Crystals that contain titanium, calculated maximum atomic spin moment and density

Listed are 16 crystals that contain titanium with their maximum atomic spin moment and density, as calculated with PBE in GPAW. Some of these crystals exist only on paper, and calculations of this kind cannot show which of them can be made.

```
crystal      structure  max. spin moment of an atom (μB)  density (g/cm³)
Ti3AlO6             R3                              0.49            4.339
TiMnO3             R3c                              4.17            4.594
TiCrC2           Fd-3m                              0.91            5.542
TiCr3N4          Pm-3m                              2.43            5.896
LaTiTeO2        P4/mmm                              0.10            6.081
HfTiMn2O6           R3                              4.29            6.132
Ti2Al2Cu3Ag         Pm                              0.09            6.258
TiAlCoMo         F-43m                              1.41            6.568
Ti6GaPb           Pm-3                              0.05            6.693
TiCrCo4          F-43m                              2.45            7.639
TiCo6Ge6        P6/mmm                              0.07            8.214
TiCo5              R32                              1.33            8.275
TiCo2Sn        Heusler                              1.04            8.374
TiCrPb2O6       P4/mmm                              1.90            8.384
Hf2TiMoSi2      P2_1/m                              0.32            9.069
TiCo4W           P-6m2                              0.90           10.609
```

The maximum atomic spin moment and the density show no clear relation in this table. The density is highest for TiCo4W, at 10.609 g/cm³, and lowest for Ti3AlO6, at 4.339 g/cm³.